## Density and mean nearest-neighbour distance of crystals of two elements

This table covers 13 crystals of two elements. The columns give density and mean nearest-neighbour distance, calculated with LDA using GPAW.

\begin{tabular}{lrrr}
\hline
crystal & structure & density (g/cm³) & mean nearest-neighbour distance (Å) \\
\hline
AuW & CsCl type & 19.6 & 2.755 \\
TiIr3 & Cu3Au type & 18.8 & 2.690 \\
Pd3Sn & P-6m2 & 11.3 & 2.681 \\
Ga6Mo & Fm-3m & 7.5 & 2.725 \\
MgRh & CsCl type & 7.4 & 2.645 \\
FeO & rock salt & 6.5 & 2.095 \\
Zr3N4 & Fd-3m & 6.0 & 2.102 \\
AlSb & CsCl type & 5.8 & 3.021 \\
SiGe7 & R3 & 5.6 & 2.416 \\
Cu2Se & Pn-3m & 5.2 & 2.201 \\
MgSe2 & Pa-3 & 4.7 & 2.473 \\
SiO2 & C222\_1 & 2.3 & 1.614 \\
BP & P6\_3/mmc & 2.3 & 1.837 \\
\hline
\end{tabular}

AlSb has the largest mean nearest-neighbour distance in the table, at 3.021 Å. SiO2 has the smallest, at 1.614 Å. Where the mean nearest-neighbour distance is larger, the density is usually higher too. AlSb and Pd3Sn go against the tendency. The mean nearest-neighbour distance is larger for AlSb, at 3.021 Å against 2.681 Å. Its density is still lower, at 5.8 g/cm³ against 11.3 g/cm³.